### Calculated band gap and mean nearest-neighbour distance for crystals of space group Imm2 that contain oxygen

We calculated the band gap and mean nearest-neighbour distance of 16 crystals of space group Imm2 that contain oxygen with PBEsol, using VASP. The results are collected in the table. Unlike the other columns, the mean atomic mass followed directly from the formula.

| crystal | band gap (eV) | mean atomic mass (u) | mean nearest-neighbour distance (Å) |
|---|---|---|---|
| KYCuO3 | 0.000 | 40 | 2.0532 |
| KCuSbO3 | 0.000 | 45 | 2.0469 |
| Ti3SnO4 | 0.000 | 41 | 2.1009 |
| SrCaTa2O6 | 0.000 | 59 | 2.1121 |
| BaSrNiO3 | 0.000 | 55 | 2.1277 |
| Ba3SrNi4O8 | 0.271 | 54 | 2.0620 |
| Nb2Sn2Pb4O13 | 1.408 | 70 | 2.0679 |
| MgSc2SnO6 | 1.544 | 33 | 2.0148 |
| Hf2GeSnO8 | 1.970 | 56 | 1.9730 |
| SiSnC2O8 | 2.231 | 25 | 1.4299 |
| ZrHf2TiO8 | 2.582 | 52 | 2.0095 |
| HfAl2PbO6 | 2.859 | 54 | 1.9611 |
| ZrHfSi2O8 | 3.006 | 38 | 1.8071 |
| MgSc2ZnAl2O8 | 3.748 | 26 | 1.9589 |
| Mg3Be2O5 | 4.054 | 17 | 1.7648 |
| ZrSiO4 | 4.996 | 31 | 1.7062 |

There was a general trend in the table for the mean nearest-neighbour distance to be smaller when the band gap was larger. An exception to this was found in MgSc2ZnAl2O8 compared with SiSnC2O8: 3.748 eV against 2.231 eV for the band gap, which is larger for MgSc2ZnAl2O8, but 1.9589 Å against 1.4299 Å for the mean nearest-neighbour distance, which is larger for MgSc2ZnAl2O8. At the top of the range for mean nearest-neighbour distance was BaSrNiO3 with 2.1277 Å. At the bottom was SiSnC2O8 with 1.4299 Å.

Band gaps calculated with PBEsol are usually smaller than measured ones. It was not shown by these calculations that all the crystals can be made. Some of them are only on paper.